Here are 9 crystals of space group P6_3/mmc that contain arsenic with their volume per atom, formation energy and density. The values were calculated with PBEsol, using VASP 6.6.1.

```
crystal	volume per atom (Å³)	formation energy (eV/atom)	density (g/cm³)
V2AsC	11.55	-0.6291	6.786
CsAsO2	16.45	-0.9825	6.054
NiAs	16.55	-0.0227	6.703
TaAs	21.26	0.1266	9.993
Zr2As2S	21.40	-0.8730	5.654
SrPdAs	23.15	-0.9584	6.430
SrPtAs	23.22	-0.9999	8.524
K2HgAs	30.83	-0.2376	4.763
KPbAs	33.81	-0.1396	5.258
```

If you sort the crystals by density, the formation energy jumps around without any clear trend.